### Calculated surface energy and mean nearest-neighbour distance for films with (010) faces

The table lists the surface energy and mean nearest-neighbour distance of 13 films with (010) faces, calculated with MACE-MPA-0 in MACE 0.3.16.

```
crystal          crystal structure    film  surface energy (J/m²)  mean nearest-neighbour distance (Å)
Mg6Se5S(010)                  C2/m  11.5 Å                    0.5                                 2.62
WMoSi2Ge2(010)                Amm2   7.0 Å                    1.6                                 2.60
AlGa3SbAs3(010)                 Cm   6.1 Å                    0.5                                 2.48
NiPdGe2(010)                Pmn2_1  16.7 Å                    1.2                                 2.44
NiGe(010)                     Pnma   5.2 Å                    1.4                                 2.35
VMnBe(010)                    Ama2   3.9 Å                    2.5                                 2.26
Zr2HfTiN2(010)                Amm2  15.2 Å                    1.9                                 2.17
Zr2VN3(010)                   Immm   4.5 Å                    1.4                                 2.15
YWO4(010)                     Cmmm   3.4 Å                    0.9                                 2.06
TiMo3N2(010)                  Imm2   6.3 Å                    2.0                                 2.06
Ag3O4(010)                  P2_1/c  13.9 Å                    0.7                                 2.04
MgSnO2(010)                 P2_1/m   7.1 Å                    0.6                                 2.04
Nb2O5(010)                    Pmmn  19.5 Å                    0.7                                 1.89
```

The largest mean nearest-neighbour distance is found for Mg6Se5S(010) and the smallest for Nb2O5(010), with 2.62 Å and 1.89 Å. The mean nearest-neighbour distance does not follow the surface energy in any clear way here.